### Volume per atom and density of crystals that contain hafnium

For 14 crystals that contain hafnium, PBE calculations in VASP 6.6.1 yield the volume per atom and density shown in the table. We take the mean atomic mass from the formula. It is not a calculation result.

| crystal | mean atomic mass (u) | volume per atom (Å³) | density (g/cm³) |
|---|---|---|---|
| Hf2TiTe5 (P3m1) | 130 | 30.2 | 7.2 |
| HfMoTe6 (P-31m) | 130 | 29.9 | 7.2 |
| LuHf4O (F-43m) | 151 | 23.4 | 10.7 |
| Hf2C (P4/mmm) | 123 | 21.0 | 9.7 |
| HfPt2 (fluorite) | 190 | 20.3 | 15.5 |
| HfTi2Si2 (P-3m1) | 66 | 18.3 | 6.0 |
| KHf3O2 (P-3m1) | 101 | 17.6 | 9.6 |
| Hf5C3 (Pm-3m) | 116 | 15.7 | 12.3 |
| HfWF3 (cubic perovskite) | 84 | 15.3 | 9.1 |
| Mg2HfC2 (P-3m1) | 50 | 14.6 | 5.7 |
| Hf3H2 (P-3m1) | 107 | 13.8 | 12.9 |
| HfSnO4 (Cmmm) | 60 | 12.7 | 7.9 |
| Hf3H4 (I4/mmm) | 77 | 10.9 | 11.7 |
| HfC4 (Pmmm) | 45 | 9.8 | 7.7 |

Hf2TiTe5 tops the table in volume per atom with 30.2 Å³. HfC4 sits at the bottom with 9.8 Å³. In general, where the mean atomic mass is higher, the volume per atom is larger too.

One exception is Hf3H2 compared with HfTi2Si2. Its mean atomic mass is higher (107 u against 66 u), while its volume per atom is smaller (13.8 Å³ against 18.3 Å³). Another exception involves Hf3H4 and Mg2HfC2. Hf3H4 shows the higher mean atomic mass, 77 u versus 50 u, but its volume per atom of 10.9 Å³ is smaller than the 14.6 Å³ of Mg2HfC2.